How crystals of space group P2_13 that contain germanium compare: lattice parameter a and density

We calculated the lattice parameter a and density of 7 crystals of space group P2_13 that contain germanium. The method was SevenNet-l3i5, and the program was SevenNet. The results fill the table below. The mean atomic mass is not a calculated result. It follows directly from each formula.

| crystal | a (Å) | density (g/cm³) | mean atomic mass (u) |
|---|---|---|---|
| CoGe | 4.64 | 8.729 | 65.78 |
| FeGe | 4.66 | 8.411 | 64.24 |
| MnGe | 4.76 | 7.869 | 63.78 |
| RuGe | 4.90 | 9.782 | 86.85 |
| RhGe | 4.94 | 9.658 | 87.77 |
| PtGe | 5.09 | 13.490 | 133.86 |
| GeSeO | 5.66 | 6.142 | 55.87 |

The lattice parameter a ranges from 4.64 Å for CoGe up to 5.66 Å for GeSeO. Does the mean atomic mass follow the lattice parameter a here? Not in any clear way.